The table lists the distance to the site's neighbours, change in volume per atom and substitution energy of 11 copper-doped crystals, calculated with SevenNet-l3i5 in SevenNet 0.13.0.

```
crystal     crystal structure                      defect  mean distance to neighbours (Å)  change in volume (%)  substitution energy (eV)
CeMgPd                  P-62m  Cu-doped, cell of 27 atoms                             3.02                -0.366                       1.3
Ta6AgAu                  Pm-3  Cu-doped, cell of 32 atoms                             2.85                -0.827                      -0.7
ZrRuP                   P-62m  Cu-doped, cell of 27 atoms                             2.79                 0.022                       1.0
Zn2CdTe3               P6_3mc  Cu-doped, cell of 36 atoms                             2.62                -0.612                       1.0
FeCo3Ni3Pt              P-4m2  Cu-doped, cell of 32 atoms                             2.59                 0.345                       0.0
Co                        fcc  Cu-doped, cell of 27 atoms                             2.52                 0.075                       0.4
MnZnNi6                P4/mmm  Cu-doped, cell of 32 atoms                             2.51                -0.259                       0.7
CoNiSi4                  Pmmn  Cu-doped, cell of 24 atoms                             2.43                 2.383                       2.5
MgGeP2                  I-42d  Cu-doped, cell of 40 atoms                             2.33                -1.798                       1.1
Mg3ZnO4                  C2/m  Cu-doped, cell of 32 atoms                             2.17                -0.189                       2.0
MgZnCdO3                 Imm2  Cu-doped, cell of 30 atoms                             2.03                -2.362                       1.5
```

Cu-doped CoNiSi4 has the largest change in volume per atom in the table (2.383 %), and Cu-doped MgZnCdO3 has the smallest change in volume per atom (-2.362 %). Across these crystals, the distance to the site's neighbours does not follow the change in volume per atom in any clear way. Neutral defects only. The reference for exchanged atoms is the pure elements.